The density, elastic constant C11 and elastic constant C44 given below were computed for 13 crystals that contain praseodymium at the PET-OMat-S level, with UPET used for all runs.

```
crystal	density (g/cm³)	C11 (GPa)	C44 (GPa)
PrTl3 (Cu3Au type)	10.8	52	22
Pr2SnPb2 (P4/mbm)	8.6	56	27
PrY (R-3m)	5.6	63	18
PrCdAu (P6_3/mmc)	10.1	114	19
PrFeS3 (cubic perovskite)	5.1	125	18
PrNi2Si3 (P6/mmm)	6.4	196	60
PrMnSO2 (P4/mmm)	5.7	207	30
PrCu3C2 (P6/mmm)	8.1	215	21
PrAlSO2 (P4/mmm)	5.5	230	60
PrVSO2 (P4/mmm)	5.6	247	24
PrMn3C2 (P6/mmm)	8.1	318	124
PrRh3C2 (P6/mmm)	9.9	332	81
PrRu3C2 (P6/mmm)	9.9	443	100
```

In this set of crystals, density and elastic constant C44 do not appear to be related in any clear way. The 4 crystals that contain sulfur have a mean density of 5.5 g/cm³. For the remaining crystals it is 8.6 g/cm³.